Worked example: bulk modulus and volume per atom of crystals of space group Pm

In the table that follows, each of 6 crystals of space group Pm is listed with its bulk modulus and volume per atom, as calculated in GPAW 26.7.0 with PBE+D3(BJ).

| crystal | bulk modulus (GPa) | volume per atom (Å³) |
|---|---|---|
| Ga2In2TeSe3 | 27 | 28.10 |
| ScNbP2I2 | 23 | 26.83 |
| GeSnSe2S2 | 38 | 22.33 |
| MoTeSe | 49 | 22.19 |
| ScNbP2Cl2 | 84 | 18.05 |
| TaReS4 | 63 | 17.58 |

Of all the crystals in the table, Ga2In2TeSe3 has the largest volume per atom, 28.10 Å³, and TaReS4 the smallest, 17.58 Å³. There is a general tendency for the bulk modulus to be lower in crystals whose volume per atom is larger, even if not every pair follows it. A case that runs against it is Ga2In2TeSe3, whose volume per atom of 28.10 Å³ exceeds the 26.83 Å³ of ScNbP2I2, while its bulk modulus of 27 GPa is higher than the value for ScNbP2I2, 23 GPa.